## Computed density, mean nearest-neighbour distance and minimum direct gap of crystals that contain selenium

I calculated the density, mean nearest-neighbour distance and minimum direct gap of 7 crystals that contain selenium with MS2, using GPAW, and collected the results in the following table. The mean atomic mass was not calculated in the runs. It was worked out from the chemical formula.

| crystal | density (g/cm³) | mean atomic mass (u) | mean nearest-neighbour distance (Å) | minimum direct gap (eV) |
|---|---|---|---|---|
| Pb2TeSe (R-3m) | 8.338 | 155.2 | 3.108 | 0.5 |
| ZrHfSe4 (I-4m2) | 6.150 | 97.6 | 2.642 | 0.5 |
| RbAuSe (Cmcm) | 6.087 | 120.5 | 2.785 | 2.3 |
| Cd2TeSe (P-4m2) | 5.727 | 107.8 | 2.701 | 0.8 |
| NbCu3Se4 (P-43m) | 5.621 | 74.9 | 2.438 | 1.9 |
| VCu3Se4 (P-43m) | 5.449 | 69.7 | 2.366 | 1.4 |
| Cd4TeSeS2 (Cm) | 5.315 | 90.0 | 2.594 | 0.8 |

Pb2TeSe had the largest mean nearest-neighbour distance of all the crystals, 3.108 Å, whereas the mean nearest-neighbour distance of VCu3Se4 was the smallest, 2.366 Å. Ranking the crystals by mean nearest-neighbour distance and by mean atomic mass gave identical lists.